### Point defects in crystals that contain germanium compared by outward shift of the neighbours, density of states near the Fermi level, maximum shift of a host atom and defect formation energy

This memo covers 16 point defects in crystals that contain germanium. Their outward shift of the neighbours, density of states near the Fermi level, maximum shift of a host atom and defect formation energy come from LDA calculations run in CP2K 2026.2 and are given in the table that follows.

| crystal | crystal structure | defect | mean outward shift of neighbours (Å) | DOS within 0.4 eV of the Fermi level (states/eV per atom) | max. shift of a host atom (Å) | defect formation energy (eV) |
|---|---|---|---|---|---|---|
| SiGe3Sn2 | P3m1 | Ge-on-Si antisite, cell of 24 atoms | 0.0 | 0.06 | 0.0 | -0.152 |
| Si2GeC | P-4m2 | Ge-on-Si antisite, −1% biaxial strain in the (001) plane, cell of 32 atoms | 0.1 | 0.14 | 0.1 | 0.494 |
| Ge3Sn | P3m1 | Sn-on-Ge antisite (site 5 of 6), cell of 32 atoms | 0.1 | 0.15 | 0.1 | 0.197 |
| Si5Ge3SnC3 | Cm | C vacancy (next to 3 Si), cell of 23 atoms | 0.5 | 0.16 | 0.7 | 0.700 |
| Si4Ge3Sn | P3m1 | Si vacancy (next to 1 Ge and 3 Si), cell of 31 atoms | -0.6 | 0.17 | 2.1 | 0.917 |
| Si4Ge5Sn | R3m | Ge vacancy (site 4 of 5), cell of 29 atoms | -0.6 | 0.19 | 2.1 | 2.701 |
| SnGeSiC | P3m1 | Sn vacancy, cell of 35 atoms | 0.3 | 0.20 | 0.4 | 3.521 |
| GeSn3 | P2/m | Ge vacancy, cell of 31 atoms | -0.5 | 0.21 | 2.1 | 1.351 |
| GeSn | P3m1 | Sn vacancy (site 1 of 3), cell of 23 atoms | -0.2 | 0.21 | 0.5 | 2.655 |
| Ge9Sn | R3m | Ge vacancy (site 2 of 9), cell of 29 atoms | -0.5 | 0.22 | 2.0 | 1.655 |
| GaGe2SbTe5 | P3m1 | Te-on-Ga antisite, cell of 36 atoms | 0.1 | 0.30 | 0.2 | 0.676 |
| GaGe3BiTe6 | R3m | Ge vacancy (site 2 of 3), cell of 32 atoms | 0.0 | 0.39 | 0.2 | 1.018 |
| ZrGeSb | P4/nmm | Zr vacancy, cell of 23 atoms | 0.0 | 0.45 | 0.2 | 4.183 |
| Si3Ge | R-3m | Ge vacancy, cell of 31 atoms | 0.0 | 0.48 | 0.1 | 3.570 |
| Ti4AlGeC2 | P-6m2 | Al vacancy, −1.2% biaxial strain in the (0001) plane, cell of 31 atoms | 0.0 | 0.48 | 0.0 | 3.150 |
| Zr4Co7Ge6 | Im-3m | Co vacancy (6-fold site), cell of 33 atoms | 0.0 | 0.55 | 0.0 | 2.146 |

The table shows a positive tendency between defect formation energy and density of states near the Fermi level. A higher defect formation energy mostly comes with a higher density of states near the Fermi level. A counterexample: the Ge vacancy in Si4Ge5Sn (defect formation energy 2.701 eV, density of states near the Fermi level 0.19 states/eV per atom) and the Te-on-Ga antisite in GaGe2SbTe5 (defect formation energy 0.676 eV, density of states near the Fermi level 0.30 states/eV per atom). The defect formation energy of the Ge vacancy in Si4Ge5Sn is higher, yet its density of states near the Fermi level is lower. The density of states near the Fermi level spans a range from 0.06 states/eV per atom for the Ge-on-Si antisite in SiGe3Sn2 up to 0.55 states/eV per atom for the Co vacancy in Zr4Co7Ge6.

Each defect is taken as neutral, and its energy is given for exchange of atoms with the pure elements.